Using PBE as implemented in VASP 6.6.1, the maximum atomic spin moment and formation energy were computed for 13 crystals of space group I4/mcm. The table summarizes these values. Unlike the other columns, the mean atomic mass is not calculated but is fixed by the chemical formula.

| crystal | max. spin moment of an atom (μB) | formation energy (eV/atom) | mean atomic mass (u) |
|---|---|---|---|
| TiMn2Bi | 3.2 | 0.336 | 92 |
| LiFeSn4 | 1.4 | -0.083 | 90 |
| LiIn4Ni | 0.0 | -0.157 | 87 |
| BaFe4Sn2 | 2.4 | -0.014 | 85 |
| Nb9Fe4Ge | 1.6 | -0.144 | 81 |
| BaNi4Cu5Ge4 | 0.0 | -0.199 | 70 |
| SrZn2Co4 | 1.4 | 0.042 | 65 |
| Ca5Co2Hg | 1.2 | -0.061 | 65 |
| LaNi9Si4 | 0.0 | -0.588 | 56 |
| LaMn9P4 | 1.0 | -0.458 | 54 |
| LaFe8Si5 | 1.8 | -0.432 | 52 |
| MnFe2GeB | 2.7 | -0.067 | 50 |
| V4CoGeB2 | 0.6 | -0.498 | 45 |

Among the crystals in the table, TiMn2Bi has the highest formation energy, at 0.336 eV/atom, and LaNi9Si4 the lowest, at -0.588 eV/atom. Crystals with a higher formation energy tend to have a larger maximum atomic spin moment as well, although the relation is not strict. The comparison of Ca5Co2Hg with LaFe8Si5 runs against this pattern. Although Ca5Co2Hg has a higher formation energy (-0.061 eV/atom versus -0.432 eV/atom), its maximum atomic spin moment of 1.2 μB is smaller than that of LaFe8Si5 (1.8 μB). LiIn4Ni also departs from the tendency. Its formation energy of -0.157 eV/atom is higher than the -0.458 eV/atom of LaMn9P4, yet its maximum atomic spin moment, 0.0 μB, is smaller than that of LaMn9P4, which is 1.0 μB. Of the crystals listed, 3 contain lanthanum. Their mean formation energy is -0.493 eV/atom, while the mean for all others is -0.084 eV/atom.